For 6 point defects in crystals that contain silicon, the table gives maximum shift of a host atom, outward shift of the neighbours and density of states near the Fermi level. The values come from rev-vdW-DF2 calculations that I run in CP2K.

| crystal | crystal structure | defect | max. shift of a host atom (Å) | mean outward shift of neighbours (Å) | DOS within 0.4 eV of the Fermi level (states/eV per atom) |
|---|---|---|---|---|---|
| NbW2Si5Ge | Cm | Si vacancy (site 5 of 5), cell of 26 atoms | 0.15 | −0.03 | 0.4 |
| W4Si5Ge3 | Amm2 | Si-on-W antisite (next to 2 Ge and 8 Si), cell of 24 atoms | 0.21 | 0.03 | 0.3 |
| PdPtSi2 | P2_1/m | Pd vacancy, cell of 31 atoms | 0.27 | −0.10 | 0.3 |
| Si2Ge5C | P3m1 | C vacancy, cell of 31 atoms | 1.53 | −0.23 | 0.2 |
| SiGeSn2 | P3m1 | Si-on-Sn antisite (next to 3 Ge and 1 Si), cell of 32 atoms | 0.18 | −0.18 | 0.2 |
| Si5Ge2SnC4 | Cm | Ge vacancy (next to 4 Si), cell of 23 atoms | 0.79 | −0.28 | 0.1 |

The maximum shift of a host atom and the outward shift of the neighbours mostly run against each other. A larger maximum shift of a host atom usually comes with a smaller outward shift of the neighbours. Compare the Si-on-W antisite in W4Si5Ge3 with the Si vacancy in NbW2Si5Ge. The maximum shift of a host atom is 0.21 Å for the Si-on-W antisite in W4Si5Ge3 and 0.15 Å for the Si vacancy in NbW2Si5Ge. The outward shift of the neighbours is 0.03 Å and −0.03 Å. So the Si-on-W antisite in W4Si5Ge3 has the larger maximum shift of a host atom and yet the larger outward shift of the neighbours. The maximum shift of a host atom is largest for the C vacancy in Si2Ge5C, at 1.53 Å, and smallest for the Si vacancy in NbW2Si5Ge, at 0.15 Å.